The minimum direct gaps of crystals of two elements from calculation

The calculations used optB88-vdW as implemented in VASP. They were carried out for 8 crystals of two elements. The table gives the resulting minimum direct gaps. Before these calculations, all structures were relaxed with PBE. The mean atomic mass is not a result of the calculations. It follows from the formula.

```
crystal  structure  mean atomic mass (u)  minimum direct gap (eV)
Si3Ge         P2/m                    39                      0.7
SiGe           R3m                    50                      0.7
In2O3         Pbca                    56                      0.9
Nb2O5       I4/mmm                    38                      1.1
Si5Ge         Imm2                    36                      1.2
Ta2O5       I4/mmm                    63                      1.7
Ta2O5         Cmmm                    63                      2.8
SiC         P6_3mc                    20                      3.5
```

Sorting the crystals by mean atomic mass does not put them in any clear order of minimum direct gap. The 3 crystals that contain germanium have a mean minimum direct gap of 0.9 eV. The others have a mean of 2.0 eV.